The table below lists the band gaps of 13 crystals that contain hafnium, which we calculate with HSE06@PBE in GPAW. We take the structures from an earlier relaxation with PBE. The mean atomic mass needs no calculation, since the formula fixes it.

```
crystal      structure  band gap (eV)  mean atomic mass (u)
HfB2O5          P2_1/c           6.45                 35.01
MgHfAs2          I-42d           1.89                 88.16
Sr2ZrHfO6       P2_1/c           5.75                 54.09
BaHf2PbO6         Amm2           5.05                 79.75
BaHfS3        P6_3/mmc           1.08                 82.40
HfSi3GeSnN8         Pm           3.24                 40.44
Hf3Si3N8          R-3m           2.56                 52.27
ZrHfGe2O8        I-4m2           5.98                 45.25
ZrHfS4           P-4m2           1.83                 66.33
Zr3HfO8             P1           5.61                 48.35
HfSnO4           P-4m2           3.16                 60.20
LiHf2BiO6       P4/mmm           3.30                 66.89
HfSiO4         P-42_1m           5.08                 45.10
```

Of all crystals in the table, HfB2O5 has the largest band gap (6.45 eV) and BaHfS3 the smallest (1.08 eV). In most cases, a higher mean atomic mass goes together with a smaller band gap. Compare Sr2ZrHfO6 with HfSi3GeSnN8: Sr2ZrHfO6 has the higher mean atomic mass, 54.09 u against 40.44 u, while its band gap of 5.75 eV is larger than the 3.24 eV of HfSi3GeSnN8. A mean band gap of 5.05 eV holds for the 8 crystals that contain oxygen, against 2.12 eV for the remaining ones.